For 18 films that contain oxygen, the surface energy and mean nearest-neighbour distance were calculated with PET-OMat-S, using UPET 0.3.1. The values are collected below.

| crystal | crystal structure | film | surface energy (J/m²) | mean nearest-neighbour distance (Å) |
|---|---|---|---|---|
| IrO2(001) | rutile | 6.3 Å | 2.2 | 1.92 |
| Si2N2O(010) | Cmc2_1 | 11.0 Å | 2.1 | 1.66 |
| HfO2(001) | rutile | 8.0 Å | 2.0 | 2.00 |
| SiO2(001) | P4_12_12 | 7.1 Å | 1.9 | 1.59 |
| RuO2(001) | rutile | 7.7 Å | 1.8 | 1.90 |
| SiGeN2O(010) | Cm | 7.5 Å | 1.8 | 1.70 |
| Nb4O5(001) | P4_2/nmc | 7.2 Å | 1.7 | 2.07 |
| LiTaO3(11-20) | R3c | 7.7 Å | 1.3 | 1.92 |
| HfTiO4(100) | P2_1 | 14.6 Å | 1.2 | 1.96 |
| HfSiO4(110) | I4_1/amd | 4.6 Å | 1.2 | 1.73 |
| NaRuO2(11-20) | R-3m | 4.7 Å | 1.1 | 2.07 |
| VO2(100) | P4_2/mnm | 11.3 Å | 1.0 | 1.88 |
| Sr2CuBr2O2(100) | I4/mmm | 6.0 Å | 0.9 | 2.51 |
| GeO2(100) | rutile | 6.6 Å | 0.8 | 1.87 |
| InAgO2(11-20) | R-3m | 6.6 Å | 0.8 | 2.09 |
| LiNbO3(11-20) | R3c | 5.1 Å | 0.8 | 1.87 |
| CuO(101) | P4_2/mmc | 10.1 Å | 0.7 | 1.89 |
| LiO2(001) | Pnnm | 5.3 Å | 0.3 | 1.55 |

The mean nearest-neighbour distance is largest for Sr2CuBr2O2(100) (2.51 Å) and smallest for LiO2(001) (1.55 Å). Sorted by surface energy, the crystals show no clear pattern in their mean nearest-neighbour distances.